Listed below are the Young's modulus, bulk modulus and formation energy of 12 crystals that contain platinum, as obtained from calculations at the SevenNet-l3i5 level with SevenNet.

```
crystal       structure  Young's modulus (GPa)  bulk modulus (GPa)  formation energy (eV/atom)
Ni2Pt7Ir             Cm                 175.32                 160                       0.065
Cu3Pt        Cu3Au type                 161.31                 169                      -0.166
Au2PdPt12          C2/m                 143.71                 228                       0.003
PtRu3SiGe3           Pm                 139.92                 175                      -0.399
Pd3Pt3Si2          Pmmm                 136.16                 201                      -0.401
Ni3Pd2PtSi2          Pm                 132.97                 180                      -0.510
LuZrAuPt3            Cm                 125.30                 149                      -1.026
PdPtIr2Si4           Pm                  97.85                 166                      -0.661
Pt4Se3S           Pm-3m                  91.95                 138                       0.059
Pt2SiGe          P2_1/m                  80.04                 142                      -0.598
Pt4PbBi2Sb         Pmm2                  71.52                 100                      -0.319
NiPt2Si6           Immm                  54.12                 156                      -0.431
```

A positive relation between Young's modulus and bulk modulus is apparent. Crystals whose Young's modulus is higher generally have a higher bulk modulus, though not in every case. Ni2Pt7Ir and Pd3Pt3Si2 go against this tendency. Ni2Pt7Ir has the higher Young's modulus of the two (175.32 GPa against 136.16 GPa). Yet its bulk modulus is lower: 160 GPa against 201 GPa. A further exception concerns Pt4Se3S and NiPt2Si6: Pt4Se3S has the higher Young's modulus (91.95 GPa against 54.12 GPa), yet its bulk modulus is lower than that of NiPt2Si6 (138 GPa against 156 GPa).